We calculated the surface energy and mean nearest-neighbour distance of 15 films with (001) faces with CHGNet 0.3.0 in the chgnet package, and the table collects the results.

<table>
<tr><th>crystal</th><th>crystal structure</th><th>film</th><th>surface energy (J/m²)</th><th>mean nearest-neighbour distance (Å)</th></tr>
<tr><td>CsCl(001)</td><td>rock salt</td><td>14.2 Å</td><td>0.1</td><td>3.50</td></tr>
<tr><td>In(001)</td><td>I4/mmm</td><td>18.3 Å</td><td>0.1</td><td>3.23</td></tr>
<tr><td>PbS(001)</td><td>rock salt</td><td>18.1 Å</td><td>0.1</td><td>2.90</td></tr>
<tr><td>HfTe2(001)</td><td>Fd-3m</td><td>14.1 Å</td><td>0.1</td><td>2.85</td></tr>
<tr><td>Al12Mo(001)</td><td>Im-3</td><td>7.5 Å</td><td>0.6</td><td>2.69</td></tr>
<tr><td>BaPtSi(001)</td><td>P2_13</td><td>9.9 Å</td><td>0.5</td><td>2.64</td></tr>
<tr><td>FeNi(001)</td><td>P2/m</td><td>22.6 Å</td><td>1.1</td><td>2.49</td></tr>
<tr><td>Ga(001)</td><td>Cmce</td><td>4.6 Å</td><td>0.4</td><td>2.47</td></tr>
<tr><td>V4GaS8(001)</td><td>F-43m</td><td>14.4 Å</td><td>0.2</td><td>2.28</td></tr>
<tr><td>MnF2(001)</td><td>rutile</td><td>9.9 Å</td><td>0.5</td><td>2.06</td></tr>
<tr><td>ZrO2(001)</td><td>P2_1/c</td><td>8.0 Å</td><td>0.9</td><td>2.02</td></tr>
<tr><td>CrF2(001)</td><td>P2_1/c</td><td>9.4 Å</td><td>0.5</td><td>2.02</td></tr>
<tr><td>Fe2MoB4(001)</td><td>Immm</td><td>6.3 Å</td><td>1.1</td><td>1.94</td></tr>
<tr><td>FeB(001)</td><td>Pnma</td><td>8.0 Å</td><td>1.7</td><td>1.92</td></tr>
<tr><td>MgSiO3(001)</td><td>Pnma</td><td>4.8 Å</td><td>0.8</td><td>1.78</td></tr>
</table>

A higher surface energy tends to go with a smaller mean nearest-neighbour distance in this table. The tendency does not hold for FeNi(001) and CrF2(001). Although FeNi(001) has the higher surface energy, 1.1 J/m² compared with 0.5 J/m², its mean nearest-neighbour distance of 2.49 Å is larger than the 2.02 Å of CrF2(001). Al12Mo(001) and V4GaS8(001) form a further exception: Al12Mo(001) has the higher surface energy (0.6 J/m² against 0.2 J/m²), yet its mean nearest-neighbour distance of 2.69 Å is larger than the 2.28 Å of V4GaS8(001). The 3 crystals that contain iron have a mean surface energy of 1.3 J/m², the others one of 0.4 J/m².